## Exercise: lattice thermal conductivity at 300 K and elastic constant C11 of crystals that contain gallium

Below are 7 crystals that contain gallium. Their lattice thermal conductivity at 300 K and elastic constant C11 were computed at the PET-MAD-S 1.6 level with UPET.

| crystal | structure | lattice thermal conductivity at 300 K (W/(m K)) | C11 (GPa) |
|---|---|---|---|
| GaAlP2 | R3m | 52 | 153.57 |
| GaB2SbAs2 | P3m1 | 53 | 195.63 |
| GaAgSe2 | I-42d | 1 | 72.11 |
| LiGaSe2 | I-42d | 9 | 52.49 |
| Ga2InP3 | P3m1 | 38 | 133.69 |
| Ga3SbAsP | P3m1 | 21 | 116.04 |
| Al4GaN5 | I-4 | 98 | 331.39 |

There is a general trend between the elastic constant C11 and the lattice thermal conductivity at 300 K. It is not strict, but a higher elastic constant C11 mostly means a higher lattice thermal conductivity at 300 K. An example against the trend is GaAgSe2 compared with LiGaSe2. With 72.11 GPa against 52.49 GPa, GaAgSe2 has the higher elastic constant C11. Its lattice thermal conductivity at 300 K, however, is lower: 1 W/(m K) against 9 W/(m K). Look at the column for the elastic constant C11. Its largest entry, 331.39 GPa, is that of Al4GaN5. Its smallest entry, 52.49 GPa, is that of LiGaSe2.